This table gives calculated values of maximum zone-centre phonon frequency without LO shift, Young's modulus and mean nearest-neighbour distance for 15 crystals of space group Cm. The calculations were done with PET-OMAD-S in UPET.

| crystal | max. phonon at Γ, no LO shift (cm⁻¹) | Young's modulus (GPa) | mean nearest-neighbour distance (Å) |
|---|---|---|---|
| TiTa2Nb2C5 | 685.0 | 387.65 | 2.18 |
| TaNb3As2N2 | 507.7 | 328.26 | 2.32 |
| TaWSi2Ge2 | 358.2 | 314.11 | 2.64 |
| TaVSi2Ge2 | 350.9 | 263.14 | 2.61 |
| ZnAlRe2Mo2 | 350.2 | 221.91 | 2.62 |
| GaB4As5 | 666.2 | 203.89 | 2.10 |
| Si9C | 715.2 | 149.21 | 2.17 |
| SiGe11 | 373.7 | 100.76 | 2.44 |
| AlGa2As2P | 409.8 | 96.79 | 2.39 |
| Al8AsP7 | 448.2 | 93.18 | 2.32 |
| Si5Ge5Sn2 | 440.0 | 89.04 | 2.44 |
| In4AsP3 | 327.6 | 77.20 | 2.55 |
| GaIn4BAs6 | 524.5 | 75.50 | 2.43 |
| MgZn3Hg2S6 | 367.2 | 58.15 | 2.38 |
| In4Sb3P | 279.2 | 51.00 | 2.69 |

The mean nearest-neighbour distance ranges from 2.10 Å for GaB4As5 up to 2.69 Å for In4Sb3P. In most cases, a crystal whose mean nearest-neighbour distance is larger has a lower maximum zone-centre phonon frequency without LO shift.

Not every pair follows this. The maximum zone-centre phonon frequency without LO shift of TaWSi2Ge2 (358.2 cm⁻¹) is higher than that of In4AsP3 (327.6 cm⁻¹), even though TaWSi2Ge2 has a larger mean nearest-neighbour distance, 2.64 Å against 2.55 Å. The same thing happens with Si5Ge5Sn2 and MgZn3Hg2S6. Although Si5Ge5Sn2 has a larger mean nearest-neighbour distance than MgZn3Hg2S6 (2.44 Å versus 2.38 Å), its maximum zone-centre phonon frequency without LO shift is higher (440.0 cm⁻¹ versus 367.2 cm⁻¹).